## Ionisation energy, band gap and electron affinity for a set of films with (11-20) faces

All entries are calculated values: the ionisation energy, band gap and electron affinity of 8 films with (11-20) faces, computed with WC using GPAW. All values refer to crystal structures that had been relaxed with r2SCAN in an earlier step.

<table>
<tr><th>crystal</th><th>crystal structure</th><th>film</th><th>ionisation energy (eV)</th><th>band gap (eV)</th><th>electron affinity (eV)</th></tr>
<tr><td>MgZnSeS(11-20)</td><td>R3m</td><td>6.0 Å</td><td>5.99</td><td>2.5</td><td>3.48</td></tr>
<tr><td>Cd2PCl(11-20)</td><td>R3m</td><td>4.3 Å</td><td>5.65</td><td>2.0</td><td>3.66</td></tr>
<tr><td>MgPbSe2(11-20)</td><td>R-3m</td><td>4.1 Å</td><td>5.30</td><td>2.2</td><td>3.09</td></tr>
<tr><td>AlBN2(11-20)</td><td>P3m1</td><td>5.7 Å</td><td>5.13</td><td>2.5</td><td>2.67</td></tr>
<tr><td>InAlSb2(11-20)</td><td>P3m1</td><td>8.9 Å</td><td>4.94</td><td>1.0</td><td>3.90</td></tr>
<tr><td>YTlS2(11-20)</td><td>R-3m</td><td>7.9 Å</td><td>4.80</td><td>1.8</td><td>2.96</td></tr>
<tr><td>HfSiC2(11-20)</td><td>P3m1</td><td>6.7 Å</td><td>3.80</td><td>1.1</td><td>2.66</td></tr>
<tr><td>Ba2TlPCl2(11-20)</td><td>P-6m2</td><td>4.4 Å</td><td>3.00</td><td>0.5</td><td>2.52</td></tr>
</table>

InAlSb2(11-20) and Ba2TlPCl2(11-20) mark the two ends of the electron affinity range, at 3.90 eV and 2.52 eV respectively. A higher ionisation energy is, for most entries, accompanied by a larger electron affinity. Compared with InAlSb2(11-20), MgZnSeS(11-20) combines a higher ionisation energy (5.99 eV versus 4.94 eV) with a smaller electron affinity (3.48 eV versus 3.90 eV), contrary to the tendency stated above.